### Point defects in crystals that contain silicon: maximum shift of a host atom, defect formation energy and outward shift of the neighbours

The table lists the maximum shift of a host atom, defect formation energy and outward shift of the neighbours of 9 point defects in crystals that contain silicon, calculated with PET-OMat-S in UPET.

| crystal | crystal structure | defect | max. shift of a host atom (Å) | defect formation energy (eV) | mean outward shift of neighbours (Å) |
|---|---|---|---|---|---|
| Si | Ia-3 | Si vacancy, cell of 31 atoms | 1.1 | 2.0 | -0.4 |
| Si3Ge | P3m1 | Si vacancy (site 7 of 9), cell of 35 atoms | 0.4 | 3.3 | -0.2 |
| CoCuSi4 | R-3m | Cu vacancy, cell of 23 atoms | 0.3 | 0.7 | -0.1 |
| Mg4Si2GeSnN8 | P1 | Mg vacancy (site 2 of 4), cell of 31 atoms | 0.2 | 6.3 | 0.1 |
| Si3Ge3C2 | P3m1 | Si-on-C antisite (next to 3 Ge and 1 Si), cell of 32 atoms | 0.2 | 0.1 | 0.2 |
| Si3Ge3N8 | P31c | N vacancy (next to 1 Ge and 2 Si), cell of 27 atoms | 0.2 | 4.1 | 0.0 |
| TiNbMoSi6 | P2 | Nb vacancy, cell of 35 atoms | 0.2 | 3.8 | -0.1 |
| TiPtSi2 | Pm | Pt-on-Ti antisite (site 2 of 4), cell of 32 atoms | 0.1 | -0.6 | 0.0 |
| WMoSi3Ge | Amm2 | W vacancy, cell of 35 atoms | 0.1 | 3.1 | 0.0 |

The highest defect formation energy belongs to the Mg vacancy in Mg4Si2GeSnN8 (6.3 eV), the lowest to the Pt-on-Ti antisite in TiPtSi2 (-0.6 eV). The defect formation energy does not follow the maximum shift of a host atom in any clear way here. Neutral defects only, and atoms are exchanged with the pure elements.